We calculated the minimum optical phonon frequency, formation energy and density of 8 crystals of three elements. The calculations used r2SCAN and were run in the unnamed code. Unlike the other columns, the mean atomic mass was not calculated. It is taken from the formula.

| crystal | structure | min. optical phonon at Γ (cm⁻¹) | formation energy (eV/atom) | mean atomic mass (u) | density (g/cm³) |
|---|---|---|---|---|---|
| Si2Ge3Pb | I-4m2 | 48.44 | 0.16 | 80 | 5.5 |
| AgPtW2 | Pmm2 | 57.26 | 0.27 | 168 | 17.8 |
| GePb4C3 | P-43m | 58.22 | 1.23 | 117 | 8.9 |
| SrSi2Sn2 | P-3m1 | 86.69 | -0.11 | 76 | 4.7 |
| Nb2W2C3 | I4/mmm | 93.49 | -0.23 | 84 | 11.7 |
| TaRhW2 | P4/mmm | 100.32 | 0.04 | 163 | 16.9 |
| YScN2 | Pmmn | 120.63 | -2.03 | 40 | 5.2 |
| TaV3C4 | Pm-3m | 190.91 | -0.58 | 48 | 8.3 |

The minimum optical phonon frequency and the formation energy tend to move in opposite directions. A higher minimum optical phonon frequency usually comes with a lower formation energy. GePb4C3 and Si2Ge3Pb break the tendency. With 58.22 cm⁻¹, GePb4C3 has a higher minimum optical phonon frequency than Si2Ge3Pb, which has 48.44 cm⁻¹. Yet the formation energy of GePb4C3, 1.23 eV/atom, is higher than that of Si2Ge3Pb, 0.16 eV/atom. TaV3C4 has the highest minimum optical phonon frequency in the table, 190.91 cm⁻¹. Si2Ge3Pb has the lowest, 48.44 cm⁻¹.